**Crystals of two elements compared by elastic constant C13, elastic constant C11 and formation energy**

We calculated the elastic constant C13, elastic constant C11 and formation energy of 13 crystals of two elements with PBEsol. The calculations used the unnamed code. The table gives the results.

| crystal | structure | C13 (GPa) | C11 (GPa) | formation energy (eV/atom) |
|---|---|---|---|---|
| FeCo8 | I4/mmm | 197 | 411.8 | 0.021 |
| Ta3Cu2 | I4/mmm | 149 | 256.8 | 0.035 |
| TaMo2 | CdI2 type | 201 | 398.4 | −0.113 |
| RuSn2 | I4/mcm | 90 | 235.3 | −0.193 |
| TaNb7 | I4/mmm | 143 | 230.4 | −0.005 |
| TaSi2 | P6_422 | 92 | 384.1 | −0.583 |
| In6Ni | P4/mmm | 43 | 84.1 | −0.014 |
| Si3Sn | P3m1 | 33 | 128.5 | 0.142 |
| WS3 | P6/mmm | 22 | 163.5 | −0.080 |
| Ta2Co | I4/mcm | 159 | 369.9 | −0.270 |
| FeBi2 | I4/mcm | 61 | 117.0 | 0.277 |
| Ga2Au | CdI2 type | 82 | 89.3 | −0.132 |
| GePb4 | R-3m | 28 | 48.0 | 0.324 |

A trend links the two properties. When the elastic constant C11 is higher, the elastic constant C13 is usually higher as well. Compare WS3 with In6Ni. The elastic constant C11 of WS3 is higher, at 163.5 GPa against 84.1 GPa. But its elastic constant C13 is lower, at 22 GPa against 43 GPa. On average, the elastic constant C11 is 327.9 GPa for the 5 crystals that contain tantalum. For the rest, it is 159.7 GPa.